# A survey of band gap, effective hole mass and effective electron mass in crystals that contain barium

For 6 crystals that contain barium, we collect here the band gap, effective hole mass and effective electron mass as calculated with LDA using GPAW.

| crystal | structure | band gap (eV) | hole mass (mₑ) | electron mass (mₑ) |
|---|---|---|---|---|
| BaNaP | P-62m | 0.670 | 0.27 | 0.297 |
| BaAgSF | P4/nmm | 1.415 | 0.72 | 0.341 |
| BaCuSeF | P4/nmm | 1.286 | 0.61 | 0.415 |
| BaCaHf2O6 | P4mm | 3.370 | 1.65 | 0.526 |
| Ba3Sn2As4 | P2_1/c | 0.596 | 1.08 | 0.553 |
| Ba2SrCaTi4O12 | Imm2 | 1.965 | 1.17 | 0.592 |

Looking down the table, the crystals with a larger effective hole mass mostly show a larger band gap as well. Still, there are departures from the trend, such as Ba3Sn2As4 and BaCuSeF. Here Ba3Sn2As4 has the larger effective hole mass, at 1.08 mₑ against 0.61 mₑ, while its band gap is smaller, at 0.596 eV against 1.286 eV. Of all entries, BaCaHf2O6 shows the largest band gap, 3.370 eV, and Ba3Sn2As4 the smallest, 0.596 eV.

It is common for LDA to underestimate band gaps compared with measurement.